Each of the 13 films with (0001) faces below appears with its surface energy, work function and density of states near the Fermi level. The values come from calculations with PBEsol in GPAW 26.7.0.

| crystal | crystal structure | film | surface energy (J/m²) | work function (eV) | DOS within 0.2 eV of the Fermi level (states/eV per atom) |
|---|---|---|---|---|---|
| Ti3N2(0001) | R-3c | 9.5 Å | 3.2 | 4.7 | 0.913 |
| FeCo2(0001) | P-3m1 | 6.1 Å | 2.6 | 5.1 | 1.214 |
| NbSi2(0001) | P6_222 | 10.9 Å | 2.5 | 4.1 | 0.752 |
| GaFe3(0001) | P6_3/mmc | 8.2 Å | 2.1 | 5.0 | 0.850 |
| Li3Ga2(0001) | R-3m | 18.4 Å | 1.9 | 4.3 | 0.356 |
| LiFe6Ge4(0001) | R-3m | 19.1 Å | 1.7 | 4.9 | 0.750 |
| Cu(0001) | hcp | 16.6 Å | 1.6 | 4.9 | 0.335 |
| Ag(0001) | hcp | 9.5 Å | 1.0 | 4.6 | 0.303 |
| Ga(0001) | R-3m | 12.3 Å | 0.8 | 4.5 | 0.463 |
| CuS(0001) | P6_3/mmc | 13.5 Å | 0.7 | 3.8 | 0.222 |
| Li2AuP(0001) | P6_3/mmc | 7.7 Å | 0.4 | 1.8 | 0.096 |
| Sb(0001) | R-3m | 18.4 Å | 0.3 | 4.3 | 0.111 |
| TiOF(0001) | R-3m | 11.5 Å | 0.2 | 4.0 | 0.716 |

- Ti3N2(0001) has the highest surface energy in the table, 3.2 J/m², and TiOF(0001) the lowest, 0.2 J/m².
- The density of states near the Fermi level and the surface energy mostly rise together in this table.
- One exception involves TiOF(0001) and Ag(0001). Although TiOF(0001) has the higher density of states near the Fermi level, with 0.716 states/eV per atom against 0.303 states/eV per atom, its surface energy of 0.2 J/m² is lower than that of Ag(0001), 1.0 J/m².
- A mean surface energy of 2.1 J/m² characterizes the 3 crystals that contain iron, while the remaining crystals average 1.3 J/m².